Calculated Fermi velocities of crystals that contain molybdenum

This table collects calculated Fermi velocities for 9 crystals that contain molybdenum, obtained with LDA in GPAW. All crystal structures had previously been relaxed using r2SCAN. The mean atomic mass is given by the composition and needs no calculation.

```
crystal     structure  mean atomic mass (u)  mean Fermi velocity (×10⁵ m/s)
NiRuWMo          Pmm2                109.89                            3.43
NbMo             Cmmm                 94.43                            7.49
CoRuMo2          P3m1                 87.98                            3.23
RuMoSi   half-Heusler                 75.03                            3.57
ZrMoSiC           R3m                 56.82                            2.88
ZrMoCN           P3m1                 53.30                            2.85
NbMoC2         P4/mmm                 53.22                            6.65
Al3Mo          P4/mmm                 44.22                            5.45
VMoC2            R-3m                 42.73                            5.08
```

Of all entries, NbMo has the highest Fermi velocity (7.49 ×10⁵ m/s) and ZrMoCN the lowest Fermi velocity (2.85 ×10⁵ m/s). No clear trend links the Fermi velocity to the mean atomic mass here. The mean Fermi velocity is 3.41 ×10⁵ m/s for the 3 crystals that contain ruthenium and 5.07 ×10⁵ m/s for the others.